For 8 crystals of space group C2/m, the band gaps given here were computed with LAK, using VASP. The crystal structures used here had been relaxed beforehand with PBE. The mean atomic mass in the table is not a calculated result but follows directly from the chemical formula.

| crystal | mean atomic mass (u) | band gap (eV) |
|---|---|---|
| AgAuPd2 | 129 | 0.0 |
| RhRu | 102 | 0.0 |
| Ge3Sn4 | 99 | 0.0 |
| Ca2SnPbO6 | 50 | 1.4 |
| LiTaO3 | 47 | 4.9 |
| TiGe3O8 | 33 | 2.3 |
| TiSi3O8 | 22 | 2.4 |
| TiC3O8 | 18 | 0.3 |

Sorting the table by mean atomic mass shows the band gap changing in the opposite direction in most cases, if not in all. Compare LiTaO3 with TiC3O8. The former has the higher mean atomic mass, 47 u against 18 u, but its band gap is larger, 4.9 eV against 0.3 eV.